### Maximum atomic spin moment and degree of spin polarisation near the Fermi level across crystals that contain manganese

For 7 crystals that contain manganese the table gives maximum atomic spin moment and degree of spin polarisation near the Fermi level, each value calculated at the PBEsol level with GPAW 26.7.0. All crystal structures had been relaxed with LDA before these calculations were run.

| crystal | structure | max. spin moment of an atom (μB) | degree of spin polarisation (%) |
|---|---|---|---|
| MnCoNi2 | C2/m | 0.831 | 24.2 |
| MnZnTe2 | R3m | 4.035 | 37.8 |
| MnSiSb2 | P3m1 | 3.275 | 37.9 |
| MnZnTe2 | Pnnm | 2.963 | 39.8 |
| MnFe3 | P4/mmm | 2.200 | 43.0 |
| MnFe | CsCl type | 1.549 | 55.0 |
| MnFe2Si | Heusler | 2.308 | 97.4 |

In this table the maximum atomic spin moment and the degree of spin polarisation near the Fermi level don't show any clear relation to each other. If you split the table, the 3 crystals that contain iron come to a mean degree of spin polarisation near the Fermi level of 65.1 %, and the rest to 34.9 %.